## Calculated distance to the site's neighbours and change in volume per atom of point defects in crystals that contain oxygen

Calculated values of distance to the site's neighbours and change in volume per atom are reported here for 11 point defects in crystals that contain oxygen. All calculations used CHGNet 0.3.0 as implemented in the chgnet package.

<table>
<tr><th>crystal</th><th>crystal structure</th><th>defect</th><th>mean distance to neighbours (Å)</th><th>change in volume (%)</th></tr>
<tr><td>ZnO</td><td>wurtzite</td><td>Bi-doped, cell of 48 atoms</td><td>2.291</td><td>2.3</td></tr>
<tr><td>La5LuO9</td><td>Cm</td><td>5.56% N</td><td>2.444</td><td>0.7</td></tr>
<tr><td>LuScSi2O7</td><td>C2</td><td>Sb-doped, cell of 44 atoms</td><td>1.964</td><td>2.9</td></tr>
<tr><td>MgGeO3</td><td>C2/c</td><td>25% Li</td><td>2.142</td><td>0.4</td></tr>
<tr><td>CdTiO3</td><td>R-3</td><td>8.33% N</td><td>1.915</td><td>0.1</td></tr>
<tr><td>Bi2SeO2</td><td>I4/mmm</td><td>10% Pb</td><td>2.530</td><td>3.7</td></tr>
<tr><td>ScAlO3</td><td>R3c</td><td>Sn-doped, cell of 40 atoms</td><td>2.086</td><td>3.0</td></tr>
<tr><td>ZnWO4</td><td>F-43m</td><td>25% V</td><td>1.729</td><td>−2.0</td></tr>
<tr><td>TeO3</td><td>R-3c</td><td>N-doped, cell of 32 atoms</td><td>1.988</td><td>0.4</td></tr>
<tr><td>NiO</td><td>R-3m</td><td>Cu-doped, cell of 28 atoms</td><td>2.137</td><td>0.3</td></tr>
<tr><td>Ag2PbO2</td><td>C2/c</td><td>12.5% Zn</td><td>1.852</td><td>0.1</td></tr>
</table>

Of all entries, Bi2SeO2 with 10% Pb shows the largest change in volume per atom (3.7 %) and ZnWO4 with 25% V the smallest (−2.0 %). A larger change in volume per atom mostly goes with a larger distance to the site's neighbours in this table.

Sb-doped LuScSi2O7 and MgGeO3 with 25% Li do not follow this tendency. Sb-doped LuScSi2O7 has the larger change in volume per atom (2.9 % against 0.4 %), but its distance to the site's neighbours is smaller (1.964 Å against 2.142 Å). Sn-doped ScAlO3 and La5LuO9 with 5.56% N also depart from the tendency. Sn-doped ScAlO3 has the larger change in volume per atom, 3.0 % compared with 0.7 %, but its distance to the site's neighbours of 2.086 Å is smaller than the 2.444 Å of La5LuO9 with 5.56% N.